The table below lists the maximum zone-centre phonon frequency without LO shift and Fermi velocity of 7 crystals of space group P3m1, all calculated with PBE in GPAW 26.7.0.

| crystal | max. phonon at Γ, no LO shift (cm⁻¹) | mean Fermi velocity (×10⁵ m/s) |
|---|---|---|
| ZnCuSeS | 282.1 | 3.853 |
| AlInBiAs | 270.0 | 3.274 |
| CoRh | 275.6 | 2.807 |
| Cu2AsCl | 277.0 | 5.509 |
| GePb2C | 418.1 | 3.838 |
| SiSn2Pb | 291.4 | 4.207 |
| NbSiC2 | 699.8 | 2.946 |

There is no obvious tendency connecting maximum zone-centre phonon frequency without LO shift and Fermi velocity in this table, so one cannot be used to guess the other. NbSiC2 stands out with the highest maximum zone-centre phonon frequency without LO shift in the table (699.8 cm⁻¹), while the lowest maximum zone-centre phonon frequency without LO shift belongs to AlInBiAs (270.0 cm⁻¹). In maximum zone-centre phonon frequency without LO shift, ZnCuSeS and Cu2AsCl hardly differ (282.1 cm⁻¹ and 277.0 cm⁻¹). In Fermi velocity, on the other hand, they are clearly different (3.853 ×10⁵ m/s and 5.509 ×10⁵ m/s).